The table below gives calculated change in volume per atom and substitution energy for 12 indium-doped crystals, obtained with r2SCAN as implemented in the unnamed code.

| crystal | crystal structure | defect | change in volume (%) | substitution energy (eV) |
|---|---|---|---|---|
| TiAg | P4/nmm | In-doped, cell of 32 atoms | 0.76 | -0.221 |
| BiVO4 | I4_1/a | In-doped, cell of 24 atoms | -3.62 | -0.457 |
| Si2Sn | Cm | In-doped, cell of 36 atoms | -0.17 | 0.198 |
| TiAl | P4/mmm | In-doped, cell of 32 atoms | 1.09 | 0.494 |
| PbO2 | Pa-3 | In-doped, cell of 24 atoms | -0.58 | -0.321 |
| La3Co4Sn13 | Pm-3n | In-doped, cell of 40 atoms | -0.03 | -0.148 |
| GeNi2O4 | spinel | In-doped, cell of 28 atoms | 3.79 | 0.856 |
| GeSn | zinc blende | In-doped, cell of 32 atoms | -0.11 | 0.163 |
| ZrO2 | Pca2_1 | In-doped, cell of 24 atoms | 1.08 | 8.078 |
| Mo3Ge | Pm-3n | In-doped, cell of 32 atoms | 1.22 | 1.184 |
| Mg2ZnCdO4 | Cm | In-doped, cell of 32 atoms | 1.15 | 0.455 |
| WSiGe | C2/m | In-doped, cell of 36 atoms | 1.29 | 1.133 |

The values of change in volume per atom span from -3.62 % (In-doped BiVO4) up to 3.79 % (In-doped GeNi2O4). In most cases, the entries with a larger change in volume per atom are also those with a higher substitution energy. One counter-example is In-doped TiAg, whose change in volume per atom of 0.76 % is larger than the -0.17 % of In-doped Si2Sn. Even so, its substitution energy is lower, at -0.221 eV compared with 0.198 eV. All defects are neutral, and their energies refer to atoms exchanged with the pure elements.